### Crystals of space group Cmmm: maximum zone-centre phonon frequency without LO shift and Debye temperature

The following table gives calculated values for the maximum zone-centre phonon frequency without LO shift and Debye temperature of 10 crystals of space group Cmmm. All values come from PET-OMat-S calculations performed in UPET.

```
crystal      max. phonon at Γ, no LO shift (cm⁻¹)  elastic Debye temperature (K)
Nb3VO8                                      704.6                            565
CdCo6Cu2Si3                                 404.3                            472
Al8Ni5Cu2Rh                                 358.1                            468
NiRu3Si8                                    355.1                            398
Ir3RuO8                                     728.6                            473
W2MoO9                                      934.7                            589
Ta3WO8                                      729.8                            452
MgNiF4                                      500.9                            484
Cd3SnS4                                     235.5                            270
TaRuO4                                      704.1                            442
```

A higher Debye temperature is usually accompanied by a higher maximum zone-centre phonon frequency without LO shift in this table. An exception is MgNiF4 compared with Ta3WO8. Its Debye temperature is higher: 484 K versus 452 K. Its maximum zone-centre phonon frequency without LO shift is lower: 500.9 cm⁻¹ versus 729.8 cm⁻¹. CdCo6Cu2Si3 and TaRuO4 also run against the tendency: the Debye temperature is higher for CdCo6Cu2Si3, at 472 K compared with 442 K, while the maximum zone-centre phonon frequency without LO shift of CdCo6Cu2Si3, 404.3 cm⁻¹, is lower than that of TaRuO4, 704.1 cm⁻¹. Of all the entries, W2MoO9 shows the highest maximum zone-centre phonon frequency without LO shift (934.7 cm⁻¹) and Cd3SnS4 the lowest (235.5 cm⁻¹).